Crystals that contain silicon and their computed maximum zone-centre phonon frequency without LO shift and longitudinal speed of sound

We computed maximum zone-centre phonon frequency without LO shift and longitudinal speed of sound with vdW-DF-cx in SIESTA for 6 crystals that contain silicon, and the table gives the results.

```
crystal	max. phonon at Γ, no LO shift (cm⁻¹)	longitudinal speed of sound (km/s)
SiC (zinc blende)	803.1	12.2
CaSiF6 (Fm-3m)	707.6	6.4
HfNiSi (half-Heusler)	310.9	5.6
HfPtSi (half-Heusler)	274.1	4.8
ZnSiN2 (P3m1)	995.1	8.0
HfSiC2 (P-4m2)	755.6	5.6
```

The maximum zone-centre phonon frequency without LO shift and the longitudinal speed of sound tend to go up together: where the maximum zone-centre phonon frequency without LO shift is higher, the longitudinal speed of sound is mostly higher as well. Look at ZnSiN2 and SiC to see that the rule is not strict: ZnSiN2 has a higher maximum zone-centre phonon frequency without LO shift (995.1 cm⁻¹ against 803.1 cm⁻¹), but a lower longitudinal speed of sound (8.0 km/s against 12.2 km/s). Looking at the longitudinal speed of sound, SiC sits at the top with 12.2 km/s, while HfPtSi is at the bottom with 4.8 km/s. If we split the table, the 3 crystals that contain hafnium average 5.3 km/s in longitudinal speed of sound, the remaining ones 8.9 km/s.